Computed band gaps for a set of crystals that contain scandium

The entries of the following table give the band gaps of 8 crystals that contain scandium, as computed with r2SCAN in VASP. The crystal structures used here had been relaxed beforehand with PBEsol. The mean atomic mass given in the table is not a calculated result but follows directly from the chemical formula.

```
crystal       structure  mean atomic mass (u)  band gap (eV)
Sc2O3             P-3m1                 27.58            4.0
ScTaO4            P-4m2                 48.32            3.0
ScIn3O6              R3                 48.54            2.8
Sc5Al2InN8         Cmm2                 31.60            1.4
Sc2V              P-6m2                 46.95            0.0
Sc2TeSeO            R3m                 62.50            0.0
ScNi2       cubic Laves                 54.11            0.0
BaScIr6Si4       P6/mmm                120.66            0.0
```

For the 4 crystals that contain oxygen, the band gap averages 2.5 eV. The remaining entries average 0.3 eV. On the whole, the mean atomic mass runs against the band gap, with crystals of larger band gap mostly showing a lower mean atomic mass.

Comparing ScTaO4 with Sc5Al2InN8 shows a departure from the tendency: ScTaO4 has the larger band gap (3.0 eV versus 1.4 eV) but the higher mean atomic mass (48.32 u versus 31.60 u). The same kind of departure appears for ScIn3O6 and Sc2V. The band gap is larger for ScIn3O6 than for Sc2V (2.8 eV and 0.0 eV), and yet the mean atomic mass of ScIn3O6 is higher (48.54 u, compared with 46.95 u).